### Table of band gap, lattice parameter c and volume per atom: crystals of space group C222 that contain carbon

Using CP2K at the PBE level, I obtained the band gap, lattice parameter c and volume per atom of 6 crystals of space group C222 that contain carbon, as listed below. I did not calculate the mean atomic mass. It is fixed by the chemical formula alone.

```
crystal,band gap (eV),mean atomic mass (u),c (Å),volume per atom (Å³)
Sn2Te6C,0.000,113,7.9983,46.1
Sn2Se6C,0.000,80,7.3541,35.7
Ge2CO6,3.099,28,5.5628,13.5
GeC2O6,3.877,21,5.1962,10.8
TiC2O6,2.666,19,5.4130,11.7
Si2CO6,6.742,18,5.2809,11.8
```

Although GeC2O6 and Si2CO6 have nearly equal lattice parameters c, 5.1962 Å and 5.2809 Å, their band gaps of 3.877 eV and 6.742 eV are clearly different. Crystals with a larger lattice parameter c mostly have a smaller band gap. One counterexample is Ge2CO6 compared with TiC2O6. Its lattice parameter c is larger (5.5628 Å versus 5.4130 Å), while its band gap is larger (3.099 eV versus 2.666 eV). I keep in mind that PBE usually overestimates volumes slightly, so the densities are slightly too low.